Computed electron affinity, minimum direct gap and ionisation energy for a set of films with (11-20) faces

We report the electron affinity, minimum direct gap and ionisation energy of 18 films with (11-20) faces. Every value results from a calculation with LDA in SIESTA 5.4.2. The geometries stem from an earlier relaxation at the PBEsol level.

| crystal | crystal structure | film | electron affinity (eV) | minimum direct gap (eV) | ionisation energy (eV) |
|---|---|---|---|---|---|
| Li4CuAuSb2(11-20) | R3m | 4.5 Å | 2.9 | 0.39 | 3.1 |
| InF3(11-20) | R-3c | 5.4 Å | 6.6 | 3.23 | 9.8 |
| NaLi5P2(11-20) | P3m1 | 10.8 Å | 2.1 | 1.13 | 3.3 |
| SiGe(11-20) | wurtzite | 3.9 Å, H-capped | 2.7 | 3.19 | 5.6 |
| Zn3BeSeS3(11-20) | R3m | 5.6 Å | 3.9 | 2.31 | 6.1 |
| Zn2SeS(11-20) | R3m | 3.9 Å | 3.0 | 3.09 | 6.1 |
| Zn3SeS2(11-20) | R3m | 3.9 Å | 2.8 | 3.41 | 6.2 |
| In5As3P2(11-20) | R3m | 8.5 Å | 4.1 | 1.06 | 5.2 |
| ZnHgS2(11-20) | P3m1 | 3.9 Å | 3.5 | 2.60 | 6.1 |
| LiGaS2(11-20) | P3m1 | 3.8 Å | 3.5 | 3.21 | 6.6 |
| Cs4CuRhC4(11-20) | P-3m1 | 8.4 Å | 0.9 | 0.86 | 1.7 |
| AlGa2N3(11-20) | P3m1 | 6.3 Å | 4.0 | 2.04 | 6.0 |
| LiNbS3(11-20) | R-3 | 6.1 Å | 5.7 | 0.93 | 6.5 |
| Ga3In2P5(11-20) | R3m | 4.0 Å | 3.9 | 1.96 | 5.6 |
| AlGaInSb3(11-20) | P3m1 | 4.4 Å | 3.8 | 1.32 | 5.0 |
| Si2Ge3Sn(11-20) | P3m1 | 8.1 Å, H-capped | 3.5 | 1.20 | 4.6 |
| AlGa2In2P5(11-20) | R3m | 7.9 Å | 4.2 | 1.58 | 5.4 |
| AlIn2Sb3(11-20) | P3m1 | 9.1 Å | 4.0 | 1.07 | 4.8 |

The table spans minimum direct gap values between 0.39 eV, for Li4CuAuSb2(11-20), and 3.41 eV, for Zn3SeS2(11-20). A larger minimum direct gap mostly goes with a higher ionisation energy in this set. SiGe(11-20) and LiNbS3(11-20) illustrate a departure: the minimum direct gap is 3.19 eV for SiGe(11-20) and 0.93 eV for LiNbS3(11-20), but the ionisation energy of SiGe(11-20) (5.6 eV) is lower than that of LiNbS3(11-20) (6.5 eV). InF3(11-20) and SiGe(11-20) have nearly the same minimum direct gap (3.23 eV and 3.19 eV) but clearly different ionisation energy (9.8 eV and 5.6 eV). The 3 crystals that contain selenium have a mean minimum direct gap of 2.94 eV, and the remaining ones a mean minimum direct gap of 1.72 eV.